**Point defects in crystals that contain magnesium: maximum gap near the Fermi level and distance to the site's neighbours**

Listed here are maximum gap near the Fermi level and distance to the site's neighbours for 11 point defects in crystals that contain magnesium. They were obtained from calculations with Quantum ESPRESSO at the PBEsol level.

```
crystal      crystal structure                                                                defect  max. gap near the Fermi level (eV)  mean distance to neighbours (Å)
MgO                  rock salt                                                               3.7% Ga                                 3.5                            2.180
RbMgBO3               P6_3/mmc                                            Ge-doped, cell of 36 atoms                                 2.5                            1.778
SrMgSe2                   R-3m  Rb-doped, −1.5% biaxial strain in the (0001) plane, cell of 28 atoms                                 2.3                            3.166
Sr2MgSO6                 Fm-3m                                            Ag-doped, cell of 40 atoms                                 2.3                            2.189
Mg4Zn3O7                   R3m                                                               14.3% N                                 1.4                            2.147
Mg3ZnO4                  Pm-3m                                            Cu-doped, cell of 32 atoms                                 1.3                            2.122
MgGaInO4                   R3m                                                               6.25% N                                 1.3                            2.161
MgZnCdO3                  P3m1                                             N-doped, cell of 24 atoms                                 0.6                            2.213
MgMnO2                    C2/m                                            Fe-doped, cell of 32 atoms                                 0.4                            2.169
MgZn3O4                  I-42m                                            Ni-doped, cell of 32 atoms                                 0.4                            1.946
MgZn3Hg2Te6                 Cm                                                              8.33% As                                 0.3                            2.527
```

The largest distance to the site's neighbours in the table belongs to Rb-doped SrMgSe2 (3.166 Å), the smallest to Ge-doped RbMgBO3 (1.778 Å). In these data the maximum gap near the Fermi level is not a useful indicator of the distance to the site's neighbours.